Calculated minimum direct gaps of 6 crystals that contain tin (rSCAN, VASP 6.6.1). All calculations used structures relaxed earlier with rVV10. The mean atomic mass requires no calculation, only the formula.

```
crystal    structure  mean atomic mass (u)  minimum direct gap (eV)
SnBiSbTe4        R3m                   137                    0.425
SnBiSbSe4        R3m                   109                    0.318
GeSnSe2       Pmc2_1                    87                    1.189
SnBiSbS4         R3m                    83                    0.707
GeSn3O4           Cm                    62                    1.984
ZnSnO2        P2_1/m                    54                    1.797
```

The largest minimum direct gap belongs to GeSn3O4, at 1.984 eV. The smallest minimum direct gap belongs to SnBiSbSe4, at 0.318 eV. As the mean atomic mass rises, the minimum direct gap mostly falls. SnBiSbTe4 is an exception: its mean atomic mass is higher than that of SnBiSbSe4 (137 u against 109 u), yet its minimum direct gap is larger (0.425 eV against 0.318 eV).